Calculations with PET-OMat-S in UPET gave the defect formation energy and maximum shift of a host atom of 9 point defects in crystals that contain gallium shown in the table.

```
crystal       crystal structure                                                      defect  defect formation energy (eV)  max. shift of a host atom (Å)
Ga3BAs4                    P3m1                            H interstitial, cell of 33 atoms                         -0.07                           0.56
Ga2SbAs                    Pmm2           Sb-on-As antisite (site 2 of 2), cell of 24 atoms                          0.40                           0.13
Ga2In3Sb2As3                R3m                            H interstitial, cell of 31 atoms                          0.64                           0.53
AlGaInAs3                  P3m1                         As-on-In antisite, cell of 24 atoms                          1.31                           0.08
RbGaSbH                    P3m1                         Ga-on-Sb antisite, cell of 36 atoms                          1.38                           0.18
GaInAsP                      Cm  As-on-In antisite (next to 3 As and 1 P), cell of 24 atoms                          1.44                           0.04
GaIn2SbAs2                 Imm2                                Ga vacancy, cell of 29 atoms                          2.48                           0.42
AlGaIn2As4                  R3m                                Al vacancy, cell of 31 atoms                          3.27                           0.44
ScGaIn2O6                    R3                                Sc vacancy, cell of 39 atoms                         12.99                           0.36
```

The highest defect formation energy in the table is that of the Sc vacancy in ScGaIn2O6 (12.99 eV), the lowest that of the H interstitial in Ga3BAs4 (-0.07 eV). Across the listed crystals, maximum shift of a host atom and defect formation energy vary without a clear connection. Neutral defects only. Atoms added or removed are exchanged with the pure elements.